Calculations with PBE+D3(BJ) in SIESTA 5.4.2 provide the substitution energy and maximum gap near the Fermi level of the 12 point defects in crystals that contain sulfur shown in the table below.

```
crystal      crystal structure                      defect  substitution energy (eV)  max. gap near the Fermi level (eV)
Bi2Sb2Se3S3                R3m  Cl-doped, cell of 30 atoms                     −0.44                                0.25
BiSbTe2S                   R3m   N-doped, cell of 35 atoms                      3.18                                0.25
In4TeSe2S                 P3m1  Al-doped, cell of 32 atoms                     −0.26                                0.27
SnS2                    P6_3mc   N-doped, cell of 24 atoms                      2.80                                0.29
Bi2Sb2Te3S3                R3m  Sn-doped, cell of 30 atoms                      0.15                                0.37
Ga4TeSe2S                 P3m1   I-doped, cell of 32 atoms                      0.05                                0.60
Ga4Se3S                   P3m1   N-doped, cell of 32 atoms                      2.38                                0.68
Ga4TeSeS2                 P3m1  Br-doped, cell of 32 atoms                     −0.30                                0.71
HgS                     P3_221  Cl-doped, cell of 24 atoms                     −0.02                                0.76
Al2SeS                   P-6m2   P-doped, cell of 32 atoms                      2.19                                0.89
BiSBr                     Pnma  Sn-doped, cell of 24 atoms                      0.60                                1.13
Sb2SeSI2                Pmn2_1  Mg-doped, cell of 24 atoms                     −0.91                                1.44
```

N-doped BiSbTe2S stands at the upper end of the range, with a substitution energy of 3.18 eV, and Mg-doped Sb2SeSI2 at the lower end, with −0.91 eV. Within this set of crystals, the maximum gap near the Fermi level does not appear to depend on the substitution energy in any systematic way. All defects are taken to be neutral. Their energies are given for atoms exchanged with the pure elements.